The volume per atom and elastic constant C33 shown below were computed for 17 crystals of space group P3m1 that contain nitrogen using PET-OMat-S in UPET 0.3.1. The column for mean atomic mass is derived from the chemical formula rather than from the calculations.

| crystal | volume per atom (Å³) | C33 (GPa) | mean atomic mass (u) |
|---|---|---|---|
| Al2B2AsN3 | 10.45 | 450.53 | 24.07 |
| Sc4AlGa3N8 | 13.04 | 227.68 | 33.00 |
| ScAl2InN4 | 12.93 | 269.70 | 33.72 |
| TiVMoN3 | 9.49 | 410.84 | 39.46 |
| GaB2SbN2 | 11.97 | 322.29 | 40.19 |
| ZrHfTi4N6 | 10.41 | 423.98 | 45.44 |
| TiNbRuN3 | 10.24 | 285.66 | 47.31 |
| TaCr2CN2 | 9.16 | 819.64 | 54.16 |
| HfTiNbN3 | 10.81 | 385.29 | 60.21 |
| CrWMo2N4 | 9.68 | 699.11 | 60.47 |
| Zr2Hf2NbVN6 | 11.29 | 369.04 | 63.94 |
| AlInSbN | 22.20 | 131.05 | 69.39 |
| Ta2NbCN2 | 11.19 | 714.44 | 82.47 |
| Ta2W3MoN6 | 12.32 | 538.22 | 91.12 |
| Ce2AsN | 26.25 | 129.54 | 92.29 |
| TaNbN | 13.73 | 400.28 | 95.95 |
| TaWN | 12.83 | 388.17 | 126.27 |

Of all entries, TaCr2CN2 shows the highest elastic constant C33 and Ce2AsN the lowest. Crystals with a higher elastic constant C33 tend to have a smaller volume per atom. Not every pair follows this pattern. Although Ta2W3MoN6 has a higher elastic constant C33 than TiNbRuN3, 538.22 GPa versus 285.66 GPa, its volume per atom of 12.32 Å³ is larger than that of TiNbRuN3, which is 10.24 Å³. Likewise, Ta2NbCN2 has a higher elastic constant C33 than TiVMoN3 (714.44 GPa and 410.84 GPa, respectively), but the volume per atom of Ta2NbCN2 is larger: 11.19 Å³, compared with 9.49 Å³ for TiVMoN3. For the 5 entries that contain tantalum, the mean elastic constant C33 comes to 572.15 GPa. The other entries average 342.06 GPa.